**Calculated density of states near the Fermi level and defect formation energy for tungsten vacancies in crystals that contain nitrogen**

Calculated density of states near the Fermi level and defect formation energy of 11 tungsten vacancies in crystals that contain nitrogen. Method PBE, program Quantum ESPRESSO.

| crystal | crystal structure | defect | DOS within 0.4 eV of the Fermi level (states/eV per atom) | defect formation energy (eV) |
|---|---|---|---|---|
| W3MoN4 | P3m1 | W vacancy (site 3 of 3), cell of 31 atoms | 0.605 | 1.5 |
| WN | wurtzite | W vacancy, cell of 35 atoms | 0.596 | 1.7 |
| W4MoN5 | P-6m2 | W vacancy (site 1 of 2), cell of 39 atoms | 0.405 | −2.7 |
| WMoN2 | P6_3/mmc | W vacancy, cell of 31 atoms | 0.356 | 0.2 |
| AlWCN | P3m1 | W vacancy, cell of 35 atoms | 0.331 | 2.3 |
| NbWCN | Pmm2 | W vacancy, cell of 31 atoms | 0.283 | 3.7 |
| Nb3W2C2N3 | P3m1 | W vacancy (site 1 of 2), cell of 39 atoms | 0.274 | 5.0 |
| VWN2 | P6_3/mmc | W vacancy, cell of 31 atoms | 0.259 | 0.6 |
| TaW2N3 | P-6m2 | W vacancy, cell of 23 atoms | 0.245 | −2.1 |
| TaWN2 | Imm2 | W vacancy, cell of 31 atoms | 0.231 | −2.1 |
| HfWN2 | P-6 | W vacancy (site 3 of 3), cell of 35 atoms | 0.228 | 1.2 |

No clear link between density of states near the Fermi level and defect formation energy appears here. All defects are neutral. Energies assume exchange of atoms with the pure elements.